## Work function and net spin moment per atom of films with (100) faces

Here we give the work function and net spin moment per atom of 16 films with (100) faces. The values come from PBEsol calculations in VASP.

```
crystal	crystal structure	film	work function (eV)	net moment per atom (μB)
LiMnAs(100)	P4/nmm	7.6 Å	3.328	0.77
VCuTeO(100)	P4/nmm	3.6 Å	3.916	0.50
CeAuSb2(100)	P4/nmm	6.6 Å	3.976	0.14
CeAgSb2(100)	P4/nmm	8.7 Å	4.015	0.14
MnFe5(100)	C2/m	13.6 Å	4.361	1.97
Fe2TeSe(100)	Pmmn	3.9 Å	4.494	0.53
Co3CuPd2(100)	–	8 Å, Cu at the surface	4.516	1.02
MgMn2InGe2(100)	–	8 Å, In at the surface	4.521	0.82
TiVO4(100)	Pmn2_1	7.4 Å	4.744	0.17
Ca3V3Se2O7(100)	–	8 Å, Se at the surface	4.776	0.07
MnCo2WP2(100)	Pmn2_1	7.1 Å	4.837	0.44
Co5Ru(100)	C2/m	6.1 Å	5.161	1.45
Ti3Nb3S2O10(100)	–	10 Å, S at the surface	5.287	0.07
Ni3AuPd2(100)	–	13 Å, Au at the surface	5.343	0.45
NbMnO4(100)	I-4m2	7.8 Å	5.407	0.67
VO2(100)	P4_2/mnm	6.8 Å	5.710	0.33
```

Of all crystals here, VO2(100) has the largest work function. Its value is 5.710 eV. The smallest work function belongs to LiMnAs(100), with 3.328 eV. For these crystals, the work function and the net spin moment per atom do not seem to be related.